## Table of density of states near the Fermi level and volume per atom: crystals of four elements

The density of states near the Fermi level and volume per atom of 11 crystals of four elements were computed with GPAW, using r2SCAN, and are shown in the following table.

```
crystal,structure,DOS within 0.2 eV of the Fermi level (states/eV per atom),volume per atom (Å³)
Ta4GeSnC4,P3m1,0.26,15.8
MgCdCu2O4,P4mm,0.22,13.3
NbPtIrW,Pmm2,0.66,15.6
KWN2F,P4/mmm,0.28,13.0
ZrHfCN,Cm,0.22,12.3
Ta3CoPd2Ge3,Amm2,0.67,15.2
TiVWC2,R3m,0.41,11.1
NbSnPb2O6,P4mm,0.14,14.4
NiCuAgSn,Pmm2,0.39,15.1
CsZn4Bi2As,P4/mmm,0.14,27.4
LaPt2B2C,I4/mmm,0.34,13.5
```

The volume per atom ranges from 11.1 Å³ for TiVWC2 to 27.4 Å³ for CsZn4Bi2As. Sorting the crystals by density of states near the Fermi level does not bring the volume per atom into any recognisable order.